## Crystals that contain vanadium: formation energy and mean nearest-neighbour distance

Here we look at 9 crystals that contain vanadium. Their formation energy and mean nearest-neighbour distance were calculated in VASP with PBE+rVV10L, and the table below shows the results. Whether all of these crystals can be made is not something these calculations reveal, and some exist only on paper.

```
crystal      structure  formation energy (eV/atom)  mean nearest-neighbour distance (Å)
V3Ge4Sn          P-43m                       0.759                               2.4827
VWSi      half-Heusler                       0.571                               2.5511
NbV2WGe8          Pmmm                      -0.164                               2.6850
ZrVMnOs          F-43m                      -0.237                               2.6781
HfVMnOs          F-43m                      -0.314                               2.6668
NbVC2           P4/mmm                      -0.435                               2.1681
VCoSi     half-Heusler                      -0.555                               2.3404
TaVMoP3            P-6                      -0.834                               2.4344
TaVN2             Pmm2                      -1.212                               2.1429
```

As a rule, though not without exceptions, the crystals whose mean nearest-neighbour distance is larger are also those whose formation energy is higher. Contrary to this tendency, ZrVMnOs has a larger mean nearest-neighbour distance than V3Ge4Sn (2.6781 Å against 2.4827 Å), while its formation energy is lower (-0.237 eV/atom against 0.759 eV/atom).